**Computed elastic constant C13, elastic constant C11 and shear modulus of crystals of space group P-6m2**

Here are the calculated elastic constant C13, elastic constant C11 and shear modulus for 13 crystals of space group P-6m2, obtained with SevenNet-0 in SevenNet 0.13.0.

\begin{tabular}{lrrr}
\hline
crystal & C13 (GPa) & C11 (GPa) & shear modulus (GPa) \\
\hline
Na3BrCl2 & 10.2 & 36 & 9 \\
Mn2BiSb & 30.0 & 76 & 26 \\
LiMn6In3Sb3 & 31.3 & 89 & 23 \\
AlCo2Ag & 58.5 & 200 & 45 \\
Gd2GaAu2Sb & 60.8 & 148 & 19 \\
Gd2GaAu2As & 68.2 & 156 & 19 \\
Gd2GaAu2P & 76.2 & 165 & 20 \\
MnCo3 & 88.3 & 412 & 95 \\
Al2CuAg & 90.5 & 108 & 20 \\
Zr4ZnGeC2 & 94.0 & 179 & 43 \\
In2CuSnO6 & 100.6 & 155 & 25 \\
Ti2TaSiC2 & 159.4 & 317 & 91 \\
VW2N3 & 198.3 & 444 & 92 \\
\hline
\end{tabular}

- Crystals with a higher elastic constant C13 mostly have a higher elastic constant C11 as well, though not without exceptions.
- Not every pair follows the tendency. Al2CuAg has a higher elastic constant C13 than AlCo2Ag (90.5 GPa against 58.5 GPa), yet its elastic constant C11 of 108 GPa is lower than the 200 GPa of AlCo2Ag.
- VW2N3 has the highest elastic constant C13 in the table (198.3 GPa). The lowest elastic constant C13 belongs to Na3BrCl2 (10.2 GPa).
- Averaged over the 3 crystals that contain antimony, the elastic constant C13 is 40.7 GPa, against 94.4 GPa for the rest.
- With one element replaced by the next down its group, the elastic constant C13 falls throughout: Gd2GaAu2P 76.2 GPa, Gd2GaAu2As 68.2 GPa, Gd2GaAu2Sb 60.8 GPa.